Table of elastic constant C44 and Poisson's ratio for crystals that contain nickel

This entry gives elastic constant C44 and Poisson's ratio for 9 crystals that contain nickel. The values come from MACE-MPA-0 calculations in MACE.

```json
[
  {"crystal": "Al6Ni5Rh (P4/mmm)", "C44 (GPa)": 113.3, "Poisson's ratio": 0.31},
  {"crystal": "NiCu2Ag (R3m)", "C44 (GPa)": 38.3, "Poisson's ratio": 0.34},
  {"crystal": "NiAu3 (Cu3Au type)", "C44 (GPa)": 46.6, "Poisson's ratio": 0.39},
  {"crystal": "AlNiCu2 (P3m1)", "C44 (GPa)": 56.3, "Poisson's ratio": 0.33},
  {"crystal": "Ti3Ni3SiGe2 (P-6)", "C44 (GPa)": 109.3, "Poisson's ratio": 0.29},
  {"crystal": "Ni7Au (Fm-3m)", "C44 (GPa)": 120.6, "Poisson's ratio": 0.31},
  {"crystal": "FeNi3 (Cu3Au type)", "C44 (GPa)": 131.7, "Poisson's ratio": 0.29},
  {"crystal": "NbAl5Ni4 (P4/mmm)", "C44 (GPa)": 124.0, "Poisson's ratio": 0.30},
  {"crystal": "Ni2PdSi6 (I4/mmm)", "C44 (GPa)": 24.8, "Poisson's ratio": 0.41}
]
```

There is a tendency here. Crystals with a higher elastic constant C44 usually have a lower Poisson's ratio. An example that breaks the trend is Ni7Au, whose elastic constant C44 of 120.6 GPa is higher than the 109.3 GPa of Ti3Ni3SiGe2, but whose Poisson's ratio of 0.31 is higher than the 0.29 of Ti3Ni3SiGe2.